The following table holds calculated values. It gives the density of states near the Fermi level, net spin moment per atom and degree of spin polarisation near the Fermi level for 6 crystals of two elements. The calculations used PBE in Quantum ESPRESSO. The crystal structures had been relaxed beforehand with a different method, LDA.

| crystal | structure | DOS within 0.2 eV of the Fermi level (states/eV per atom) | net moment per atom (μB) | degree of spin polarisation (%) |
|---|---|---|---|---|
| CoAg | WC type | 1.11 | 0.86 | 73.6 |
| FeNi3 | Cu3Au type | 0.71 | 1.16 | 57.9 |
| Co2B | I4/mcm | 1.04 | 0.57 | 48.5 |
| MnTe | NiAs type | 1.17 | 1.02 | 39.9 |
| MnSe | rock salt | 0.64 | 2.08 | 28.8 |
| Fe2B | I4/mcm | 0.86 | 1.03 | 4.1 |

Where the net spin moment per atom is larger, the density of states near the Fermi level is usually lower. MnTe and Co2B go against this tendency. The net spin moment per atom of MnTe is larger, at 1.02 μB against 0.57 μB. Yet its density of states near the Fermi level is higher, at 1.17 states/eV per atom against 1.04 states/eV per atom. Among these crystals, the net spin moment per atom is largest for MnSe (2.08 μB). It is smallest for Co2B (0.57 μB). MnTe has a net spin moment per atom of 1.02 μB, close to the 1.03 μB of Fe2B. Its density of states near the Fermi level of 1.17 states/eV per atom is clearly apart from the 0.86 states/eV per atom of Fe2B.